## Density and mean nearest-neighbour distance of crystals of space group Amm2

The following table contains calculated density and mean nearest-neighbour distance for 19 crystals of space group Amm2. The calculations used PET-OMAD-S as implemented in UPET. Values of the mean atomic mass were not calculated but follow from the composition stated in the formula.

\begin{tabular}{lrrr}
\hline
crystal & mean atomic mass (u) & density (g/cm³) & mean nearest-neighbour distance (Å) \\
\hline
Zr2HfTiN2 & 73 & 8.27 & 2.16 \\
MgZn3O4 & 36 & 4.78 & 1.94 \\
ScBP2 & 29 & 3.15 & 2.05 \\
Ta2MoCN2 & 83 & 12.29 & 2.06 \\
Al3Ga3As2N4 & 41 & 4.64 & 2.02 \\
Al2In2SbP3 & 62 & 4.17 & 2.46 \\
Ba3ZrTi2O9 & 50 & 6.21 & 2.14 \\
W3Mo3B2P2 & 92 & 12.16 & 2.28 \\
SrCa3Zn2N4 & 39 & 3.99 & 2.05 \\
Ca2GaSn & 67 & 4.07 & 2.97 \\
Li2Nb3TeS6 & 51 & 4.42 & 2.47 \\
Sr4In2PN & 78 & 4.47 & 2.81 \\
TaMoSi2Ge2 & 80 & 9.06 & 2.66 \\
Ga4As3P & 67 & 5.04 & 2.40 \\
BaHfPt2 & 176 & 11.69 & 2.79 \\
MgScGe2 & 54 & 4.74 & 2.67 \\
LaHfPt2 & 177 & 13.82 & 2.83 \\
SrTiO3 & 37 & 5.17 & 2.06 \\
ZrTiCu2 & 67 & 7.17 & 2.58 \\
\hline
\end{tabular}

In general, the mean nearest-neighbour distance is larger where the mean atomic mass is higher. Although Ta2MoCN2 has a higher mean atomic mass than MgScGe2 (83 u and 54 u), its mean nearest-neighbour distance of 2.06 Å is smaller than the 2.67 Å of MgScGe2. The mean nearest-neighbour distance is largest for Ca2GaSn, at 2.97 Å, and smallest for MgZn3O4, at 1.94 Å.